### Calculated elastic constant C44, Debye temperature and elastic constant C12 for crystals of space group P-43m

Listed below are 11 crystals of space group P-43m. Their elastic constant C44, Debye temperature and elastic constant C12 were calculated in UPET with PET-OMat-S.

```
crystal    C44 (GPa)  elastic Debye temperature (K)  C12 (GPa)
B4PN3          283.6                           1469        143
Mg3Cu3As4       16.9                            236         53
Si3SnC4        185.8                            838        108
Mg3Cu3Sb4        6.9                            142         45
Li3NbS4          3.4                            204          2
Si3Ge4Sn        53.9                            365         42
Ge5C3          106.8                            534         80
GaB3P4         113.4                            734         76
Mg3Cu3Bi4        1.6                             59         41
Mg3Cu3P4        23.2                            329         59
W3SiC4          51.8                            302        211
```

Crystals with a higher elastic constant C44 mostly have a higher Debye temperature. Against the trend, Mg3Cu3Sb4 has a higher elastic constant C44 than Li3NbS4, 6.9 GPa against 3.4 GPa, while its Debye temperature of 142 K is lower than the 204 K of Li3NbS4. Going down the group in Mg3Cu3P4 329 K, Mg3Cu3As4 236 K, Mg3Cu3Sb4 142 K, Mg3Cu3Bi4 59 K, Debye temperature falls at every step. Debye temperature is highest for B4PN3 (1469 K) and lowest for Mg3Cu3Bi4 (59 K). The 3 crystals that contain phosphorus have a mean Debye temperature of 844 K, the others 335 K.